# A table of distance to the site's neighbours and change in volume per atom for point defects in crystals that contain indium

Here we summarize PBEsol calculations in VASP of the distance to the site's neighbours and change in volume per atom for 10 point defects in crystals that contain indium.

```json
[
  {"crystal": "Ga3In2N5", "crystal structure": "R3m", "defect": "6.67% O", "mean distance to neighbours (Å)": 2.12, "change in volume (%)": 0.29},
  {"crystal": "AlIn2SbAs2", "crystal structure": "P3m1", "defect": "25% Mg, −1.6% biaxial strain in the (0001) plane", "mean distance to neighbours (Å)": 2.66, "change in volume (%)": 1.08},
  {"crystal": "InSnBrO3", "crystal structure": "Pmmm", "defect": "Ga-doped, cell of 24 atoms", "mean distance to neighbours (Å)": 2.09, "change in volume (%)": -1.59},
  {"crystal": "In", "crystal structure": "I4/mmm", "defect": "Zn-doped, cell of 27 atoms", "mean distance to neighbours (Å)": 3.24, "change in volume (%)": -1.70},
  {"crystal": "AlInO3", "crystal structure": "R32", "defect": "4.17% N", "mean distance to neighbours (Å)": 2.05, "change in volume (%)": 0.46},
  {"crystal": "GaInAsP", "crystal structure": "R3m", "defect": "Pb-doped, cell of 28 atoms", "mean distance to neighbours (Å)": 2.75, "change in volume (%)": 2.93},
  {"crystal": "Ga5InAs4P2", "crystal structure": "P3m1", "defect": "Zn-doped, cell of 36 atoms", "mean distance to neighbours (Å)": 2.42, "change in volume (%)": -0.50},
  {"crystal": "In3SbAsP", "crystal structure": "P3m1", "defect": "Pb-doped, cell of 24 atoms", "mean distance to neighbours (Å)": 2.84, "change in volume (%)": 1.63},
  {"crystal": "AlInAs2", "crystal structure": "P3m1", "defect": "Mg-doped, cell of 36 atoms", "mean distance to neighbours (Å)": 2.59, "change in volume (%)": 0.58},
  {"crystal": "InTe", "crystal structure": "I4/mcm", "defect": "Cd-doped, cell of 32 atoms", "mean distance to neighbours (Å)": 3.45, "change in volume (%)": -1.18}
]
```

The distance to the site's neighbours is largest for Cd-doped InTe, with 3.45 Å, and smallest for AlInO3 with 4.17% N, with 2.05 Å. Knowing the change in volume per atom of a crystal here tells you little about its distance to the site's neighbours.